### Computed layer spacing and electron affinity for sheets that contain silicon

Using the unnamed code with rVV10, the layer spacing and electron affinity were calculated for 9 sheets that contain silicon, and the results are collected below.

| crystal | form | layer spacing (Å) | electron affinity (eV) |
|---|---|---|---|
| SiS2 | turned 180°, S over S | 6.378 | 5.36 |
| Cr2SiGeSe6 | 2 layers | 6.522 | 4.91 |
| ScSiSe3 | 2 layers | 6.665 | 5.02 |
| SiP | 2 layers | 6.800 | 4.13 |
| SiTe2 | 2 layers | 6.810 | 4.28 |
| CrSiTe3 | 2 layers | 6.942 | 4.61 |
| SiSbTe3 | 4 layers | 7.088 | 4.41 |
| SiBiTe3 | 2 layers | 7.206 | 4.30 |
| Al2Si4O11 | 2 layers | 9.335 | 3.06 |

In general, the electron affinity is smaller where the layer spacing is larger, although the trend is not strict. The tendency does not hold for SiSbTe3 and SiP. Although SiSbTe3 has a larger layer spacing (7.088 Å, against 6.800 Å for SiP), its electron affinity of 4.41 eV is larger than the 4.13 eV of SiP. Among the crystals listed, SiS2 has the largest electron affinity (5.36 eV) and Al2Si4O11 the smallest (3.06 eV).